### Table of band gap and effective hole mass for crystals of four elements

The following table collects the calculated band gap and effective hole mass of 12 crystals of four elements. The calculations were carried out in CP2K at the PBE level. The mean atomic mass is determined by the formula alone and requires no calculation.

\begin{tabular}{lrrr}
\hline
crystal & mean atomic mass (u) & band gap (eV) & hole mass (mₑ) \\
\hline
BaZrPb2O7 (Imma) & 68.6 & 0.575 & 1.179 \\
HfSi4PbN8 (P1) & 43.6 & 0.995 & 1.230 \\
BaHfFe2O6 (R3) & 52.4 & 1.083 & 1.874 \\
BaSn2PbO6 (P4\_2/mcm) & 67.8 & 1.087 & 1.198 \\
Ca2TaInO6 (P4/mmm) & 47.2 & 1.236 & 0.628 \\
SrZrAl2O6 (P4/mmm) & 32.9 & 1.731 & 0.786 \\
K2ZrZnO4 (F-43m) & 37.3 & 1.830 & 3.296 \\
Sc2SnPbO6 (Pmn2\_1) & 51.2 & 2.020 & 1.619 \\
Ca2NbBiO6 (I4/m) & 47.8 & 2.168 & 0.472 \\
Ba3Sn2B6O16 (P-1) & 35.9 & 2.751 & 6.897 \\
ZrSnPb2O6 (R3m) & 72.0 & 2.818 & 0.886 \\
LaLuGa2O6 (P4/mmm) & 54.9 & 3.024 & 0.830 \\
\hline
\end{tabular}

The effective hole mass gives no reliable indication of the mean atomic mass in this set.